# A table of band gap and elastic constant C11 for crystals of two elements

Consider the 9 crystals of two elements in the table below, whose band gap and elastic constant C11 have been obtained from revPBE+D3(BJ) calculations run in Quantum ESPRESSO.

| crystal | structure | band gap (eV) | C11 (GPa) |
|---|---|---|---|
| MgO | rock salt | 5.009 | 316 |
| CaO | rock salt | 3.745 | 228 |
| SrO | rock salt | 3.428 | 177 |
| BaO | rock salt | 2.179 | 126 |
| ZnTe | zinc blende | 1.482 | 70 |
| ZnCl2 | P4_2/nmc | 3.931 | 60 |
| HgTe | zinc blende | 0.000 | 48 |
| MgTe | zinc blende | 2.754 | 47 |
| Li3Cd | Fm-3m | 0.000 | 32 |

Broadly speaking, the crystals with a higher elastic constant C11 are also those with a larger band gap, though the link is a tendency rather than a rule. One exception is SrO compared with ZnCl2. Its elastic constant C11 of 177 GPa exceeds the 60 GPa of ZnCl2, while its band gap of 3.428 eV is smaller than the 3.931 eV of ZnCl2. Likewise, ZnTe has a higher elastic constant C11 than MgTe (70 GPa versus 47 GPa), but its band gap is smaller, with 1.482 eV for ZnTe compared with 2.754 eV for MgTe. Taking the 4 crystals that contain oxygen as one group, we find a mean elastic constant C11 of 212 GPa, and for all other crystals 51 GPa. The elastic constant C11 decreases steadily through the series MgO 316 GPa, CaO 228 GPa, SrO 177 GPa, BaO 126 GPa, in which one element descends its group of the periodic table. The elastic constant C11 ranges from 32 GPa for Li3Cd up to 316 GPa for MgO.